## Lattice parameter c, mean nearest-neighbour distance, density of states near the Fermi level and Fermi velocity of crystals with the hcp structure

Listed below are 9 crystals with the hcp structure with their lattice parameter c, mean nearest-neighbour distance, density of states near the Fermi level and Fermi velocity, as calculated with AM05 in VASP.

| crystal | c (Å) | mean nearest-neighbour distance (Å) | DOS within 0.2 eV of the Fermi level (states/eV per atom) | mean Fermi velocity (×10⁵ m/s) |
|---|---|---|---|---|
| Co | 3.9559 | 2.4322 | 0.854 | 3.48 |
| Ru | 4.2343 | 2.6244 | 0.783 | 6.64 |
| Rh | 4.3245 | 2.6596 | 1.568 | 4.20 |
| Os | 4.3007 | 2.6632 | 0.584 | 8.03 |
| Ag | 4.6803 | 2.8683 | 0.289 | 12.89 |
| Ta | 5.0665 | 2.8696 | 1.248 | 4.79 |
| Cd | 5.6382 | 2.9456 | 0.224 | 14.10 |
| Sc | 5.0984 | 3.1775 | 1.931 | 2.42 |
| Lu | 5.3701 | 3.3452 | 1.608 | 3.27 |

Of the crystals listed, Cd had the largest lattice parameter c, 5.6382 Å, and Co had the smallest lattice parameter c, 3.9559 Å. The crystals with the larger mean nearest-neighbour distance generally also had the larger lattice parameter c. Not every crystal followed this tendency. Os, with a mean nearest-neighbour distance of 2.6632 Å, had a larger mean nearest-neighbour distance than Rh (2.6596 Å), yet its lattice parameter c of 4.3007 Å was smaller than the 4.3245 Å of Rh.